## Crystals of space group P-3m1 that contain sulfur: Debye temperature, longitudinal speed of sound and formation energy

We calculate the Debye temperature, longitudinal speed of sound and formation energy of 11 crystals of space group P-3m1 that contain sulfur with PBEsol, using the unnamed code, and collect the results in the table below.

```
crystal    elastic Debye temperature (K)  longitudinal speed of sound (km/s)  formation energy (eV/atom)
Ba2MgS3                           261.27                                4.47                       -1.83
Ba3SeS2                           238.13                                4.07                       -2.13
Cd2SnS3                           279.00                                4.49                       -0.53
La3Sb2S                           251.07                                4.22                       -1.56
Y2S3                              252.63                                4.90                       -2.06
Ge3SeS2                           388.86                                5.25                       -0.27
Sn3SeS2                           265.76                                4.20                       -0.46
Ge2SnS3                           365.81                                5.12                       -0.34
CdPb2SeS2                         207.84                                3.58                       -0.53
Sc3Sb2S                           351.33                                5.22                       -1.29
Hg2SnS3                           199.56                                3.59                       -0.25
```

For longitudinal speed of sound, the values run between 3.58 km/s for CdPb2SeS2 and 5.25 km/s for Ge3SeS2. In most cases, a higher Debye temperature goes together with a higher longitudinal speed of sound. One departure is seen for Sn3SeS2, whose Debye temperature of 265.76 K is higher than the 252.63 K of Y2S3, while its longitudinal speed of sound of 4.20 km/s is lower than the 4.90 km/s of Y2S3.